This table holds calculated Young's modulus, Grüneisen parameter, minimum optical phonon frequency and entropy at 298 K for 9 crystals of two elements. The method was PET-OMAD-S, and the program was UPET.

| crystal | structure | Young's modulus (GPa) | Grüneisen parameter at 300 K | min. optical phonon at Γ (cm⁻¹) | entropy at 298 K (J/(K·mol of atoms)) |
|---|---|---|---|---|---|
| VPt | Pmma | 310 | 2.1 | 96.3 | 31.2 |
| Al3Pt5 | Cmmm | 201 | 2.6 | 44.7 | 34.9 |
| HfPt | Cmcm | 168 | 1.9 | 92.8 | 41.9 |
| Ni3Se2 | R32 | 136 | 1.7 | 160.7 | 29.7 |
| SrAl2 | cubic Laves | 86 | 1.7 | 127.2 | 33.2 |
| CaGe | Cmcm | 84 | 1.5 | 88.8 | 35.2 |
| GeO2 | P4_12_12 | 49 | 0.2 | 66.2 | 20.2 |
| SiSe2 | Cc | 33 | 0.6 | 35.0 | 34.1 |
| In2S3 | Cc | 31 | 0.3 | 47.1 | 33.6 |

The Grüneisen parameter is largest for Al3Pt5 and smallest for GeO2. The two values are 2.6 and 0.2. In most cases, where the Grüneisen parameter is larger, the Young's modulus is higher. The trend fails for Al3Pt5 against VPt. Grüneisen parameter: 2.6 and 2.1. Young's modulus: 201 GPa and 310 GPa. The Young's modulus of Al3Pt5 is lower despite the larger Grüneisen parameter. The 3 crystals that contain platinum have a mean Grüneisen parameter of 2.2. The rest average 1.0.